# Results for crystals of two elements: Drude plasma energy, density of states near the Fermi level and density

The table below covers 17 crystals of two elements. Its columns give the Drude plasma energy, density of states near the Fermi level and density. None of these values was measured. They come from optB86b-vdW calculations in VASP.

| crystal | Drude plasma energy (eV) | DOS within 0.2 eV of the Fermi level (states/eV per atom) | density (g/cm³) |
|---|---|---|---|
| CuPd (CsCl type) | 5.8 | 0.7 | 10.58 |
| VB2 (P6/mmm) | 6.0 | 0.4 | 5.14 |
| HfN (rock salt) | 9.2 | 0.3 | 13.89 |
| MgPd (CsCl type) | 7.7 | 0.5 | 6.90 |
| MgAg (CsCl type) | 8.5 | 0.3 | 6.11 |
| ReW (CsCl type) | 8.5 | 0.9 | 19.91 |
| WMo (CsCl type) | 7.5 | 0.5 | 14.74 |
| MoB2 (P6/mmm) | 8.2 | 0.5 | 7.42 |
| BePd (CsCl type) | 7.1 | 0.4 | 8.57 |
| InPd (CsCl type) | 7.6 | 0.4 | 10.46 |
| AlRu (CsCl type) | 7.8 | 0.8 | 7.94 |
| ScAg (CsCl type) | 4.9 | 0.8 | 6.45 |
| NiW (P4/mmm) | 6.5 | 0.9 | 15.34 |
| TaB2 (P6/mmm) | 9.0 | 0.3 | 12.20 |
| AlNi (CsCl type) | 7.2 | 0.4 | 5.97 |
| WSi2 (I4/mmm) | 2.7 | 0.1 | 9.77 |
| ZnNi (P4/mmm) | 6.3 | 0.3 | 8.73 |

The highest Drude plasma energy belongs to HfN (9.2 eV). The lowest Drude plasma energy belongs to WSi2 (2.7 eV). Knowing the Drude plasma energy of a crystal in this table does not tell you much about its density.